Minimum direct gaps for a set of crystals that contain phosphorus

Table 1 lists the minimum direct gaps of 8 crystals that contain phosphorus, calculated at the WC level with FLEUR. Prior to these calculations, all structures were relaxed with HSE06. Unlike the other columns, the mean atomic mass is obtained from the formula rather than from the calculations.

| crystal | structure | minimum direct gap (eV) | mean atomic mass (u) |
|---|---|---|---|
| GaInAsP | Pmm2 | 0.183 | 72.6 |
| Ga3CuP2Te2 | P-4m2 | 0.222 | 73.7 |
| Ga3CuP2Se2 | P-4m2 | 0.329 | 61.6 |
| Ga2BAs2P | Imm2 | 0.550 | 55.2 |
| Ga3CuP2S2 | P-4m2 | 0.585 | 49.8 |
| CdGeP2 | I-42d | 0.717 | 61.7 |
| MgSiP2 | I-42d | 1.212 | 28.6 |
| MgGeP2 | I-42d | 1.338 | 39.7 |

Crystals with a larger minimum direct gap tend to have a lower mean atomic mass. For CdGeP2 and Ga2BAs2P, the trend does not hold: the minimum direct gap is 0.717 eV for CdGeP2 and 0.550 eV for Ga2BAs2P, whereas the mean atomic mass is 61.7 u and 55.2 u, respectively, so the mean atomic mass of CdGeP2 is higher. Down the group, the minimum direct gap decreases monotonically (Ga3CuP2S2 0.585 eV, Ga3CuP2Se2 0.329 eV, Ga3CuP2Te2 0.222 eV).